# Comparing density of states near the Fermi level and work function across films that contain germanium

The table lists the density of states near the Fermi level and work function of 11 films that contain germanium. All values were calculated with PBE in CP2K. The crystal structures were relaxed with PBEsol before these calculations.

| crystal | crystal structure | film | DOS within 0.2 eV of the Fermi level (states/eV per atom) | work function (eV) |
|---|---|---|---|---|
| TiSiGe(010) | Fdd2 | 4.3 Å | 0.75 | 4.04 |
| PtIrSiGe(100) | Pmn2_1 | 3.6 Å | 0.45 | 4.69 |
| Ni2SiGe(100) | P2_1 | 13.7 Å | 0.41 | 4.63 |
| NiPdGe2(010) | Pmc2_1 | 12.0 Å | 0.46 | 4.31 |
| NiPtSiGe(110) | Pmm2 | 4.7 Å | 0.29 | 4.81 |
| PdPt5Ge3(010) | Amm2 | 11.6 Å | 0.34 | 5.05 |
| TiGeSb(100) | P4/nmm | 7.4 Å | 0.74 | 4.27 |
| PtGe2(001) | Pnnm | 7.3 Å | 0.52 | 4.55 |
| NiPtGe2(010) | Pmc2_1 | 6.0 Å | 0.64 | 4.58 |
| TaGe2Sb(11-20) | R3m | 7.3 Å | 0.44 | 4.58 |
| Si3Ge2C(11-20) | P3m1 | 7.3 Å | 0.22 | 4.59 |

In the table, the density of states near the Fermi level ranges from 0.22 states/eV per atom for Si3Ge2C(11-20) to 0.75 states/eV per atom for TiSiGe(010). So TiSiGe(010) has the highest density of states near the Fermi level and Si3Ge2C(11-20) the lowest density of states near the Fermi level. Crystals with a larger work function mostly have a lower density of states near the Fermi level. This is a trend, not a strict rule. The trend does not hold for PtIrSiGe(100) and Si3Ge2C(11-20). PtIrSiGe(100) has a work function of 4.69 eV and Si3Ge2C(11-20) one of 4.59 eV. Still, the density of states near the Fermi level of PtIrSiGe(100) is higher: 0.45 states/eV per atom against 0.22 states/eV per atom. Compare PtGe2(001) and Si3Ge2C(11-20). Their work function is nearly equal, at 4.55 eV and 4.59 eV. Their density of states near the Fermi level differs clearly, at 0.52 states/eV per atom and 0.22 states/eV per atom.